We calculated the elastic constant C44 and elastic constant C11 of 15 crystals of three elements with SevenNet-l3i5, using SevenNet. The results are listed below.

| crystal | structure | C44 (GPa) | C11 (GPa) |
|---|---|---|---|
| VWN | R3m | 25.0 | 363 |
| Ni3Se2S | P3m1 | 10.1 | 99 |
| HgBiO2 | P6_3/mmc | 8.0 | 102 |
| Na2OsSe4 | P-62m | 11.1 | 44 |
| Ga3InO6 | R3 | 61.8 | 317 |
| KHgCl3 | cubic perovskite | 7.4 | 45 |
| Fe2CoNi | I4/mmm | 152.0 | 327 |
| Al2TeC | R3m | 13.0 | 140 |
| MoSiGe | I4mm | 100.3 | 277 |
| SrHfCu10 | P6/mmm | 35.6 | 153 |
| PbTiO3 | cubic perovskite | 88.3 | 282 |
| TiMoN2 | R-3m | 104.9 | 452 |
| VCrN2 | P4/mmm | 28.1 | 339 |
| Co3Ni3Pt2 | P4mm | 133.4 | 320 |
| Al7Co4Rh3 | P3m1 | 47.3 | 191 |

Compared pair by pair, the crystal whose elastic constant C44 is higher usually has the higher elastic constant C11 too. The tendency does not hold for MoSiGe and VWN. Although MoSiGe has a higher elastic constant C44 (100.3 GPa against 25.0 GPa), its elastic constant C11 of 277 GPa is lower than the 363 GPa of VWN.